Listed below are 8 crystals that contain tin together with their mean nearest-neighbour distance and elastic constant C12. Each value is the result of an LDA calculation performed in GPAW.

```
crystal,structure,mean nearest-neighbour distance (Å),C12 (GPa)
SiSn3O8,R-3,1.8902,187.99
TiNi2Sn,Heusler,2.5856,180.80
Ni2AgSn,Heusler,2.6052,170.66
Sn3As4,P-43m,2.6269,34.16
ScNi2Sn,Heusler,2.6410,133.39
NaSnAs,P6_3mc,2.7720,19.83
SnS,rock salt,2.8379,15.06
Sn2SeS,P4/mmm,2.8947,69.91
```

Of the crystals in the table, SiSn3O8 has the highest elastic constant C12 at 187.99 GPa, and SnS the lowest at 15.06 GPa. Crystals with a larger mean nearest-neighbour distance tend to have a lower elastic constant C12, although the relation is not strict. The tendency does not hold for Sn2SeS and NaSnAs: with 2.8947 Å the mean nearest-neighbour distance of Sn2SeS is larger than the 2.7720 Å of NaSnAs, while the elastic constant C12 of Sn2SeS, 69.91 GPa, is higher than that of NaSnAs, 19.83 GPa. For Ni2AgSn and Sn3As4, the mean nearest-neighbour distance values of 2.6052 Å and 2.6269 Å are nearly equal, whereas the elastic constant C12 values of 170.66 GPa and 34.16 GPa are not. For the 3 crystals that contain nickel, the elastic constant C12 averages 161.62 GPa. The corresponding figure for the other crystals is 65.39 GPa.